The table lists elastic constant C44, elastic constant C11, elastic constant C12 and Fermi velocity for 8 elemental crystals, calculated with PBE+rVV10L in VASP.

| crystal | structure | C44 (GPa) | C11 (GPa) | C12 (GPa) | mean Fermi velocity (×10⁵ m/s) |
|---|---|---|---|---|---|
| Cu | fcc | 84 | 183.7 | 129 | 10.902 |
| Ta | bcc | 79 | 272.4 | 165 | 5.943 |
| Ag | bcc | 59 | 92.5 | 102 | 13.637 |
| As | Pm-3m | 23 | 189.1 | 31 | 15.838 |
| Pt | fcc | 70 | 322.9 | 231 | 4.184 |
| Ge | fcc | 17 | 61.8 | 67 | 15.515 |
| Pd | fcc | 70 | 217.0 | 163 | 2.842 |
| Ag | fcc | 47 | 123.6 | 91 | 14.017 |

- Sorting by elastic constant C12 roughly sorts by elastic constant C44 too: the higher the elastic constant C12, the higher the elastic constant C44, on the whole.
- Compare Pt with Cu: the elastic constant C12 of Pt is higher at 231 GPa (against 129 GPa), but its elastic constant C44 of 70 GPa is lower than the 84 GPa of Cu.
- The elastic constant C44 ranges from 17 GPa for Ge to 84 GPa for Cu.